Mean nearest-neighbour distance and formation energy of crystals that contain nitrogen

The table lists the mean nearest-neighbour distance and formation energy of 20 crystals that contain nitrogen, calculated with PBEsol in Quantum ESPRESSO 7.5.

| crystal | structure | mean nearest-neighbour distance (Å) | formation energy (eV/atom) |
|---|---|---|---|
| InN | NiAs type | 2.34 | 0.2971 |
| Mn3NiN | Pm-3m | 2.02 | −0.2079 |
| Ga7P3N4 | R3m | 2.06 | −0.2775 |
| AlGa2As2N | Imm2 | 2.21 | −0.3063 |
| Ba6NaLiN2 | P-6m2 | 2.97 | −0.3425 |
| AlGaIn2N4 | Cm | 1.96 | −0.4560 |
| NbMo2N3 | P6_3/mmc | 2.17 | −0.8282 |
| LiNbNCl | P-6m2 | 2.30 | −0.8654 |
| YScIn2N4 | C2/m | 2.29 | −0.9040 |
| Nb5C2N3 | R-3m | 2.19 | −0.9978 |
| KScI2N2 | P4/mbm | 2.31 | −1.0340 |
| AlB3N4 | Amm2 | 1.60 | −1.0993 |
| HfSi2N4 | R3m | 1.87 | −1.1140 |
| YSc3Al3In2N9 | P31m | 2.15 | −1.2293 |
| ZrNb4VN6 | P3m1 | 2.16 | −1.3124 |
| Zr2NbCN2 | Imm2 | 2.23 | −1.4548 |
| ZrNbN2 | Fd-3m | 2.22 | −1.6021 |
| Zr2SN | R-3m | 2.36 | −1.7718 |
| LiScN2F2 | P2_1/c | 1.79 | −1.9425 |
| Zr3Hf2N5 | R-3m | 2.25 | −1.9714 |

No clear trend links the formation energy to the mean nearest-neighbour distance across these crystals. Calculations of this kind do not show whether all of these crystals can be made. Some of them exist only on paper.